I calculated the elastic constant C12, maximum zone-centre phonon frequency without LO shift, shear modulus and minimum optical phonon frequency for 20 crystals of space group P4/mmm with PET-OMat-S, using UPET, and put the results in the table below.

\begin{tabular}{lrrrr}
\hline
crystal & C12 (GPa) & max. phonon at Γ, no LO shift (cm⁻¹) & shear modulus (GPa) & min. optical phonon at Γ (cm⁻¹) \\
\hline
Mn2NiAu & 118.23 & 229 & 48 & 92.78 \\
Ti2AlAg & 72.65 & 319 & 50 & 109.52 \\
Ti4Al3CoCu8 & 120.76 & 277 & 38 & 47.64 \\
WTeO2 & 42.04 & 683 & 56 & -71.32 \\
TiTaAg2 & 97.01 & 205 & 42 & 89.75 \\
CsRbCa2Cl6 & 10.11 & 250 & 13 & 13.95 \\
Al5AgWMo & 130.74 & 342 & 87 & 73.43 \\
BaGa4Au3 & 37.34 & 160 & 18 & 43.92 \\
Mn2ZnAg & 45.62 & 210 & 41 & 94.85 \\
CuGeTeSe & 76.98 & 129 & 27 & -73.53 \\
CsYCr2O6 & 142.90 & 556 & 57 & -130.62 \\
La2ZnPd & 45.97 & 112 & 11 & 52.30 \\
Sr2CrAuO4 & 109.67 & 575 & 46 & -30.49 \\
MnFeW2 & 203.06 & 174 & 56 & 109.11 \\
Ba2TiMnO6 & 87.14 & 571 & 94 & -237.27 \\
YSn2Pb & 45.89 & 132 & 17 & 70.37 \\
La2NiGeO6 & 87.59 & 689 & 82 & 37.38 \\
ZnAl3Pt12 & 175.00 & 251 & 70 & 41.67 \\
TaVFe2 & 101.08 & 290 & 75 & 117.72 \\
CuAg2Rh & 93.46 & 200 & 41 & 89.69 \\
\hline
\end{tabular}

Going up in maximum zone-centre phonon frequency without LO shift, the shear modulus mostly goes up as well: a higher maximum zone-centre phonon frequency without LO shift tends to come with a higher shear modulus. It doesn't hold for Ti4Al3CoCu8 and MnFeW2. With 277 cm⁻¹ against 174 cm⁻¹, Ti4Al3CoCu8 has the higher maximum zone-centre phonon frequency without LO shift of the two, yet its shear modulus (38 GPa) is lower than that of MnFeW2 (56 GPa). The shear modulus ranges from 11 GPa for La2ZnPd up to 94 GPa for Ba2TiMnO6. In the table, a frequency with a minus sign is an imaginary frequency. Where one shows up, the structure is not stable in the form it was computed in.